# Calculated change in volume per atom and gap between filled and empty levels of selenium-doped crystals

Below are 11 selenium-doped crystals with their change in volume per atom and gap between filled and empty levels, all computed with PBEsol using the unnamed plane-wave code.

```
crystal,crystal structure,defect,change in volume (%),gap between filled and empty levels (eV)
Ga4As3P,Amm2,"Se-doped, −1.5% biaxial strain in the (001) plane, cell of 32 atoms",0.76,0.00
AlGaPN,R3m,"Se-doped, cell of 28 atoms",1.67,0.00
In2AsP,Pmn2_1,"Se-doped, cell of 32 atoms",1.14,0.00
CdAs2,I4_122,"Se-doped, cell of 24 atoms",0.85,0.00
GaP,wurtzite,"Se-doped, cell of 48 atoms",1.12,0.00
Cd2H2BrClO2,P3m1,"Se-doped, cell of 32 atoms",0.07,0.00
Ga7InAs8,Cm,"Se-doped, cell of 32 atoms",0.99,0.00
Al5In3P8,Cm,"Se-doped, cell of 32 atoms",0.79,0.00
GaN,wurtzite,"Se-doped, cell of 36 atoms",2.09,0.08
ZnS,zinc blende,"Se-doped, cell of 54 atoms",1.26,1.19
SiO2,I-42d,"Se-doped, cell of 24 atoms",3.37,4.15
```

The change in volume per atom is largest for Se-doped SiO2 (3.37 %) and smallest for Se-doped Cd2H2BrClO2 (0.07 %). Sorting by change in volume per atom roughly sorts by gap between filled and empty levels as well, with larger gaps between filled and empty levels mostly among crystals of larger change in volume per atom. An exception: Se-doped AlGaPN has a larger change in volume per atom than Se-doped ZnS (1.67 % against 1.26 %), yet its gap between filled and empty levels is smaller (0.00 eV against 1.19 eV).